## Data set: crystals of space group Fm-3m that contain bismuth and their density, band gap and mean nearest-neighbour distance

This exercise uses calculated data for 8 crystals of space group Fm-3m that contain bismuth. The table gives density, band gap and mean nearest-neighbour distance, obtained with SCAN in VASP. One column is not a calculated result. The mean atomic mass follows from the formula of each crystal.

```
crystal     density (g/cm³)  mean atomic mass (u)  band gap (eV)  mean nearest-neighbour distance (Å)
Cs2AgBiCl6            4.239                 79.54          1.984                                2.905
Cs2AgBiBr6            4.901                106.21          1.436                                3.038
Li3Bi                 5.118                 57.45          0.492                                2.893
Ca6SiBiN2             3.722                 50.55          0.000                                2.616
Sr6BiSbN2             5.205                 88.45          0.482                                2.819
Rb2AgBiCl6            3.806                 70.05          1.956                                2.883
Rb3Bi                 4.280                116.35          0.441                                3.885
K3Bi                  3.418                 81.57          0.582                                3.720
```

The band gap ranges from 0.000 eV for Ca6SiBiN2 to 1.984 eV for Cs2AgBiCl6. So Cs2AgBiCl6 has the largest value, and Ca6SiBiN2 has the smallest. Does the band gap follow the mean nearest-neighbour distance? For these crystals, no clear pattern emerges. Two crystals can match in the mean nearest-neighbour distance and still differ in the band gap. For Cs2AgBiCl6 and Li3Bi the mean nearest-neighbour distances are 2.905 Å and 2.893 Å. The band gaps are 1.984 eV and 0.492 eV. Of the crystals in the table, 3 contain silver. Their average band gap is 1.792 eV. For the remaining crystals the average is 0.399 eV.

We should keep one limit in mind. The calculations say nothing about whether each crystal can be made. Some are purely theoretical.